# Computed lattice parameter a, band gap and density of selected crystals of space group I-4 that contain selenium

Here we collect calculated lattice parameter a, band gap and density for 12 crystals of space group I-4 that contain selenium. The calculations used PBEsol and were run in GPAW.

\begin{tabular}{lrrr}
\hline
crystal & a (Å) & band gap (eV) & density (g/cm³) \\
\hline
CdCuAgSiSe4 & 5.79 & 0.24 & 5.6 \\
Li2AlInSe4 & 5.92 & 2.16 & 4.0 \\
CuAgHgSiSe4 & 5.83 & 0.00 & 6.3 \\
Zr2HfSnSe8 & 6.48 & 0.37 & 6.5 \\
Cu2HgSnSe4 & 5.78 & 0.00 & 6.5 \\
NaGa2AgSe4 & 6.20 & 0.91 & 4.8 \\
In2HgSe4 & 5.85 & 0.53 & 6.3 \\
NiCu2SnSe4 & 5.55 & 0.00 & 6.0 \\
LiGa2CuSe4 & 5.68 & 0.89 & 4.9 \\
AlInCu2Se4 & 5.67 & 0.27 & 5.3 \\
Al2CuAgSe4 & 5.72 & 0.90 & 4.9 \\
Na2AlBSe4 & 6.49 & 2.55 & 3.7 \\
\hline
\end{tabular}

The 4 crystals that contain aluminium have a mean band gap of 1.47 eV, compared with 0.37 eV for the others. Crystals with a larger band gap mostly have a lower density, though this is a tendency and not a strict rule. Compare Zr2HfSnSe8 with NiCu2SnSe4. Although Zr2HfSnSe8 has the larger band gap (0.37 eV versus 0.00 eV), its density of 6.5 g/cm³ is higher than the 6.0 g/cm³ of NiCu2SnSe4.